# Crystals of two elements: volume per atom and density

Below are volume per atom and density of 10 crystals of two elements. The values come from RPBE+D3(BJ) calculations run in VASP 6.6.1. Atomic masses were taken from the formulas. They are not calculation output.

```
crystal,structure,mean atomic mass (u),volume per atom (Å³),density (g/cm³)
SiO2,I4/mmm,20,17.6,1.9
MgO,zinc blende,20,11.0,3.0
ZnS,P6_3mc,49,18.2,4.5
BAs,Pmmm,43,13.7,5.2
InAs,wurtzite,95,25.7,6.1
Cu2O,Pn-3m,48,11.6,6.8
SnO2,P4_2/mnm,50,11.9,7.0
CuO,WC type,40,8.7,7.6
HfO2,Pca2_1,70,10.3,11.3
HfO2,P4_2/nmc,70,10.2,11.4
```

- Volume per atom ranges from 8.7 Å³ for CuO to 25.7 Å³ for InAs.
- The table shows volume per atom falling as density rises. Crystals with a higher density mostly have a smaller volume per atom.
- Compare InAs and MgO: density is 6.1 g/cm³ and 3.0 g/cm³, volume per atom is 25.7 Å³ and 11.0 Å³. So InAs has the higher density but the larger volume per atom.
- Density is mean atomic mass divided by volume per atom. For InAs the volume per atom is larger than for MgO, but the mean atomic mass is higher too, 95 u against 20 u. The heavier atoms make InAs the denser of the two.
- The 7 crystals that contain oxygen have a mean volume per atom of 11.6 Å³. The others average 19.2 Å³.